# Sheets that contain sulfur: net spin moment per atom and energy above the bulk

The following table gives calculated values for the net spin moment per atom and energy above the bulk of 11 sheets that contain sulfur. All values come from rev-vdW-DF2 calculations performed in VASP.

| crystal | form | net moment per atom (μB) | energy above the bulk (J/m²) |
|---|---|---|---|
| CrBiS2Br2 | 2 layers | 0.50 | 0.23 |
| MoSn2S6 | 2 layers | 0.00 | 0.21 |
| VS2 | 2 layers | 0.28 | 0.42 |
| CrGaS2Br2 | single layer | 0.50 | 0.23 |
| Ni2SbPS6 | single layer | 0.20 | 0.38 |
| TiMnS2Br2 | single layer | 0.81 | 0.29 |
| MnCrP2S6 | single layer | 0.70 | 0.32 |
| MnGa2S4 | single layer | 0.60 | 0.40 |
| FePS3 | 2 layers | 0.72 | 0.33 |
| MnSeS | single layer | 0.90 | 0.35 |
| CrSBr | single layer | 1.00 | 0.24 |

The net spin moment per atom ranges from 0.00 μB for MoSn2S6 to 1.00 μB for CrSBr. Within this set, the energy above the bulk does not follow the net spin moment per atom in any recognizable way. Splitting the table into the 4 crystals that contain manganese and the remainder gives mean net spin moments per atom of 0.75 μB and 0.46 μB, respectively.